**Selected point defects in crystals that contain aluminium and their calculated defect formation energy and density of states near the Fermi level**

This table gives calculated values of the defect formation energy and density of states near the Fermi level for 10 point defects in crystals that contain aluminium. The calculations used PBEsol and were carried out in GPAW 26.7.0.

| crystal | crystal structure | defect | defect formation energy (eV) | DOS within 0.4 eV of the Fermi level (states/eV per atom) |
|---|---|---|---|---|
| SrAlGa | P-6m2 | Sr vacancy, cell of 23 atoms | 3.29 | 0.571 |
| Al2NiRu | Heusler | Al-on-Ru antisite, cell of 32 atoms | 1.85 | 0.406 |
| TiTaAl2 | Amm2 | Ta vacancy (site 3 of 3), cell of 23 atoms | 1.80 | 0.721 |
| Al5W | P6_322 | W vacancy, cell of 35 atoms | 1.75 | 0.269 |
| Al3Cu2Ir | Cmmm | Ir vacancy, cell of 23 atoms | 1.61 | 0.242 |
| Al2Mo3C | P4_132 | Al vacancy, cell of 23 atoms | 0.96 | 0.572 |
| AlGa | Pm | Ga vacancy (next to 9 Al and 3 Ga), cell of 31 atoms | 0.51 | 0.371 |
| Al2Ga | C2/m | Ga vacancy, cell of 35 atoms | 0.50 | 0.395 |
| Ti3Al5 | Pmmm | Ti-on-Al antisite (site 1 of 4), cell of 32 atoms | 0.10 | 0.663 |
| Al3Pd5 | Pbam | Al-on-Pd antisite (next to 6 Al and 7 Pd), cell of 32 atoms | −0.31 | 0.341 |

No evident connection between the density of states near the Fermi level and the defect formation energy can be discerned in these data. Only neutral defects are considered, and the energies assume that atoms are exchanged with the pure elements.